The following table holds results for 19 point defects in crystals that contain molybdenum, namely their defect formation energy, gap between filled and empty levels and maximum shift of a host atom. These were computed with PBE+D3(BJ) in VASP 6.6.1.

| crystal | crystal structure | defect | defect formation energy (eV) | gap between filled and empty levels (eV) | max. shift of a host atom (Å) |
|---|---|---|---|---|---|
| W3MoSe6S2 | P3m1 | Mo-on-W antisite (site 3 of 3), cell of 36 atoms | -0.3 | 0.6 | 0.0 |
| WMoTeS3 | Imm2 | W-on-Mo antisite (site 2 of 2), cell of 24 atoms | 0.2 | 0.2 | 0.0 |
| Mo4Se3S5 | Pm | Se-on-S antisite (site 4 of 5), cell of 24 atoms | 0.5 | 0.7 | 0.0 |
| Mo4SeS7 | Cm | Se-on-S antisite (site 2 of 7), cell of 24 atoms | 0.5 | 0.7 | 0.0 |
| WMo3Se4S4 | P3m1 | Se-on-S antisite (site 2 of 4), cell of 36 atoms | 0.5 | 0.5 | 0.0 |
| Mo4TeSe4S3 | Cm | Te-on-Se antisite (site 4 of 4), cell of 24 atoms | 0.6 | 0.6 | 0.1 |
| WMo3Te2Se6 | P3m1 | Te vacancy (site 2 of 2), cell of 35 atoms | 2.3 | 0.1 | 0.1 |
| MoS2 | P6_3/mmc | S-on-Mo antisite, cell of 24 atoms | 2.9 | 0.0 | 0.1 |
| Mo2Se3S | P3m1 | Se vacancy (site 2 of 3), cell of 23 atoms | 3.0 | 0.3 | 0.1 |
| WMo3Se8 | Pmm2 | Se vacancy (site 3 of 4), cell of 23 atoms | 3.2 | 0.2 | 0.1 |
| Mo2SeS3 | Pmn2_1 | S vacancy (site 3 of 3), cell of 23 atoms | 3.4 | 0.1 | 0.1 |
| WMoTe2S2 | P-6m2 | S vacancy, cell of 23 atoms | 4.0 | 0.0 | 0.0 |
| Mo2TeS3 | P3m1 | S-on-Mo antisite (next to 3 S and 3 Te), cell of 24 atoms | 4.1 | 0.0 | 0.1 |
| W2Mo2TeSe7 | P3m1 | W vacancy (site 2 of 2), cell of 35 atoms | 4.8 | 0.0 | 0.1 |
| W3MoSe7S | P3m1 | W vacancy (site 2 of 3), cell of 35 atoms | 4.9 | 0.0 | 0.1 |
| MoSeS | P-6m2 | Mo vacancy (next to 6 Se), cell of 23 atoms | 5.1 | 0.0 | 0.1 |
| WMoSe4 | P-6m2 | Se-on-Mo antisite, −1.2% biaxial strain in the (0001) plane, cell of 24 atoms | 5.3 | 0.0 | 0.5 |
| WMo3Se2S6 | P3m1 | Mo vacancy (site 3 of 3), cell of 35 atoms | 5.7 | 0.0 | 0.1 |
| W3MoS8 | Pmm2 | S-on-W antisite (site 1 of 3), cell of 24 atoms | 5.7 | 0.0 | 0.1 |

The gap between filled and empty levels mostly runs against the defect formation energy, so that a higher defect formation energy tends to come with a smaller gap between filled and empty levels. This does not hold for the Te-on-Se antisite in Mo4TeSe4S3 and the W-on-Mo antisite in WMoTeS3. Although the Te-on-Se antisite in Mo4TeSe4S3 has the higher defect formation energy of the two (0.6 eV against 0.2 eV), its gap between filled and empty levels is larger, at 0.6 eV against 0.2 eV.

The defect energies are given for neutral defects, with atoms exchanged with the pure elements.